**The minimum direct gaps of crystals that contain selenium as calculated**

Calculations with HLE16 in VASP supply the minimum direct gaps of 12 crystals that contain selenium, and the table collects the results. It should be kept in mind that the geometries come from a prior relaxation with r2SCAN. The mean atomic mass requires no calculation of the crystal at all, since it follows from the formula.

| crystal | structure | minimum direct gap (eV) | mean atomic mass (u) |
|---|---|---|---|
| LiGaSeS | I2_12_12_1 | 3.4 | 46.92 |
| MgZn3SeS3 | P3m1 | 3.1 | 49.45 |
| BaSe3 | P-42_1m | 1.5 | 93.56 |
| AlGaCu2Se2S2 | C2 | 2.0 | 55.73 |
| BaSe3 | P4/mbm | 1.3 | 93.56 |
| BaSe3 | Cmcm | 1.1 | 93.56 |
| Mg3ZnSe4 | P-43m | 3.5 | 56.77 |
| FeAsSe | P2_1/c | 0.4 | 69.91 |
| AlAgSe2 | I-42d | 2.5 | 73.20 |
| ZnSe | zinc blende | 2.6 | 72.18 |
| Ta2Se5 | C2/c | 0.3 | 108.11 |
| BeSe | zinc blende | 5.0 | 43.99 |

The two ends of the table in minimum direct gap are BeSe, with 5.0 eV, and Ta2Se5, with 0.3 eV, the former having the largest minimum direct gap and the latter the smallest minimum direct gap. On the whole, the mean atomic mass and the minimum direct gap move in opposite directions: where the mean atomic mass is higher, the minimum direct gap is mostly smaller, with some exceptions.

A counterexample is provided by BaSe3 (P-42_1m), whose mean atomic mass of 93.56 u is higher than the 69.91 u of FeAsSe, while its minimum direct gap (1.5 eV) is nevertheless larger than the 0.4 eV of FeAsSe. Among the crystals in the table, 3 contain barium. Their mean minimum direct gap is 1.3 eV, whereas the mean for the others is 2.5 eV.